The following table covers 10 crystals with the antifluorite structure. Their elastic constant C44 and bulk modulus are not measured values but results of PBEsol calculations that I carried out with VASP.

```
crystal	C44 (GPa)	bulk modulus (GPa)
Rh2Bi	38.8	155
Be2B	132.8	148
Cu2Ge	29.2	116
Ga2Pd	24.1	109
In2Pt	32.8	108
Mg2C	57.7	96
In2Pd	28.9	91
Ag2Se	2.9	73
In2Si	2.7	51
Mg2Cu	9.7	49
```

The bulk modulus ranges from 49 GPa for Mg2Cu to 155 GPa for Rh2Bi. Crystals with a higher bulk modulus mostly have a higher elastic constant C44 as well. Compared with Mg2C, Cu2Ge has a higher bulk modulus, 116 GPa against 96 GPa. Its elastic constant C44, however, is lower: 29.2 GPa for Cu2Ge and 57.7 GPa for Mg2C.